**Crystals that contain ruthenium compared by density and mean nearest-neighbour distance**

We calculate the density and mean nearest-neighbour distance of 8 crystals that contain ruthenium. We use SevenNet-0 and run the calculations in SevenNet 0.13.0. The table below shows the results. We list the mean atomic mass for comparison. It comes from the formula, not from the calculations.

| crystal | density (g/cm³) | mean atomic mass (u) | mean nearest-neighbour distance (Å) |
|---|---|---|---|
| SrCaRu2O6 (I-42m) | 5.81 | 42.58 | 2.102 |
| RuSi (R-3m) | 7.84 | 64.58 | 2.525 |
| AlCoRu (Cmcm) | 8.14 | 62.33 | 2.495 |
| LuRu2Si2 (I4/mmm) | 8.77 | 86.66 | 2.527 |
| Co3Ru (Cmc2_1) | 9.97 | 69.47 | 2.476 |
| Cu3Ru5 (Im-3m) | 10.84 | 87.00 | 2.587 |
| Ru3Mo2 (P-3m1) | 11.08 | 99.02 | 2.688 |
| Pt3Ru (Imm2) | 18.61 | 171.58 | 2.730 |

The density and the mean atomic mass tend to rise together. A higher density usually goes with a higher mean atomic mass. An exception is AlCoRu against RuSi. Its density is higher (8.14 g/cm³ against 7.84 g/cm³), yet its mean atomic mass is lower (62.33 u against 64.58 u). Each atom of RuSi occupies more space than one of AlCoRu, at 13.67 Å³ against 12.71 Å³. This explains the lower density of RuSi, even though its atoms are heavier. The density of Pt3Ru is 18.61 g/cm³. This is the highest value here. The lowest value belongs to SrCaRu2O6, at 5.81 g/cm³.